For 9 crystals of three elements, effective electron mass and minimum direct gap were calculated with optB86b-vdW, using VASP. The results are collected below. The geometries come from a prior relaxation with PBE+D3(BJ). The mean atomic mass needs no calculation, since it follows from each formula.

| crystal | structure | electron mass (mₑ) | mean atomic mass (u) | minimum direct gap (eV) |
|---|---|---|---|---|
| In2SeS | P-3m1 | 0.09 | 85.2 | 0.5 |
| ZnCd2Cl6 | C2/m | 0.37 | 55.9 | 3.6 |
| MgH2O2 | P-3m1 | 0.44 | 11.7 | 4.5 |
| MgCdCl4 | C2/m | 0.44 | 46.4 | 4.0 |
| W4Te3Se5 | P3m1 | 0.48 | 126.1 | 1.0 |
| WSeS | R3m | 0.49 | 98.3 | 1.8 |
| MoTeSe | P6_3mc | 0.50 | 100.8 | 1.3 |
| PtSnS4 | P2/m | 0.53 | 73.7 | 1.1 |
| LaIO | P4/nmm | 0.85 | 93.9 | 3.2 |

For most crystals, the higher the mean atomic mass, the smaller the minimum direct gap. Compare MoTeSe and In2SeS. With 100.8 u, the mean atomic mass of MoTeSe is higher than the 85.2 u of In2SeS, yet its minimum direct gap, 1.3 eV, is larger than 0.5 eV. The mean minimum direct gap is 1.1 eV among the 4 crystals that contain selenium and 3.3 eV among the others.